**Crystals that contain carbon compared by elastic constant C13, bulk modulus and shear modulus**

This table holds calculated values of elastic constant C13, bulk modulus and shear modulus for 12 crystals that contain carbon. The calculations used PET-OMAD-S and were run in UPET.

| crystal | C13 (GPa) | bulk modulus (GPa) | shear modulus (GPa) |
|---|---|---|---|
| HfTaC2 (R-3m) | 180 | 268.3 | 170.57 |
| Nb4AlRuC2 (P-3m1) | 128 | 197.0 | 93.89 |
| Ta3SiC2 (P6_3/mmc) | 214 | 236.6 | 108.88 |
| TiMoCN (P3m1) | 168 | 283.4 | 155.62 |
| KC (I4_1/acd) | 12 | 19.7 | 7.99 |
| Hf3CN2 (P6_322) | 98 | 227.9 | 143.65 |
| Nb3VC2N2 (R3m) | 229 | 287.6 | 127.53 |
| AlCN2 (P6_3/mmc) | 93 | 192.5 | 131.24 |
| ZrSiCN (P4/mmm) | 65 | 191.4 | 137.96 |
| HfGeSnC (R3m) | 70 | 100.7 | 39.97 |
| HfTiC (R3m) | 63 | 127.8 | 60.67 |
| Zr4AlCdC2 (P-6m2) | 55 | 103.4 | 57.46 |

The elastic constant C13 is highest for Nb3VC2N2 at 229 GPa and lowest for KC at 12 GPa. Crystals with a higher bulk modulus mostly have a higher elastic constant C13 as well. An exception appears between TiMoCN (bulk modulus 283.4 GPa, elastic constant C13 168 GPa) and Ta3SiC2 (bulk modulus 236.6 GPa, elastic constant C13 214 GPa). The bulk modulus is higher for TiMoCN, but its elastic constant C13 is lower. Calculations of this kind do not show whether all of these crystals can be made. Some exist only on paper.